The table below lists the static permittivity, elastic constant C33, birefringence and band gap of 8 crystals that contain fluorine, all calculated with PBEsol in Quantum ESPRESSO.

```
crystal	static relative permittivity	C33 (GPa)	birefringence, extraordinary less ordinary index	band gap (eV)
BeF2 (P3_121)	3.4	46.94	0.003	8.3
LiF (wurtzite)	4.4	66.39	0.005	7.6
LiBiF6 (R-3)	6.3	48.56	0.007	2.8
LiHF2 (R-3m)	7.0	207.99	0.100	8.1
CsHF2 (I4/mcm)	7.1	40.66	0.001	6.6
YHF2 (P4/mmm)	7.3	96.49	0.188	3.9
ZnF2 (rutile)	7.9	199.60	0.031	3.4
BaLiTeF (P4/nmm)	11.1	44.01	-0.170	2.5
```

- LiHF2 comes out with the highest elastic constant C33, at 207.99 GPa, while CsHF2 has the lowest elastic constant C33, at 40.66 GPa.
- There is a rough trend that the elastic constant C33 is higher where the birefringence is higher.
- LiBiF6 and LiF go the other way. Although the birefringence of LiBiF6 (0.007) is higher than that of LiF (0.005), the elastic constant C33 of LiBiF6 (48.56 GPa) is lower than that of LiF (66.39 GPa).